**Table of crystals that contain iron with degree of spin polarisation near the Fermi level and net spin moment per atom**

Below are 11 crystals that contain iron. The columns give their degree of spin polarisation near the Fermi level and net spin moment per atom. These values come from WC calculations in Quantum ESPRESSO 7.5. The structures used here come from a relaxation with r2SCAN. The column for mean atomic mass needs no calculation. It follows directly from the formula.

| crystal | degree of spin polarisation (%) | mean atomic mass (u) | net moment per atom (μB) |
|---|---|---|---|
| FeCo2Pb (Heusler) | 71.3 | 95.23 | 1.41 |
| Fe2PtSn (F-43m) | 26.1 | 106.37 | 1.37 |
| InFeCo2 (Heusler) | 9.8 | 72.13 | 1.28 |
| GaFeCo2 (Heusler) | 60.4 | 60.86 | 1.25 |
| ZnFeCo2 (Heusler) | 49.4 | 59.77 | 1.22 |
| FeNiPt2 (P4/mmm) | 56.3 | 126.17 | 1.20 |
| FeSb (P6/mmm) | 39.7 | 88.80 | 1.18 |
| KFe2As2 (I4/mmm) | 19.7 | 60.13 | 0.48 |
| Ba2FeMoO6 (Fm-3m) | 100.0 | 52.24 | 0.40 |
| FeRuBi2O6 (R3) | 43.4 | 67.09 | 0.39 |
| FeRuSb2O6 (R3) | 37.4 | 49.64 | 0.37 |

The mean atomic mass does not follow the degree of spin polarisation near the Fermi level in any clear way here. The degree of spin polarisation near the Fermi level ranges from 9.8 % to 100.0 %. The low end is InFeCo2. The high end is Ba2FeMoO6. Some of these crystals exist only on paper. Whether all of them can be made is not shown by such calculations.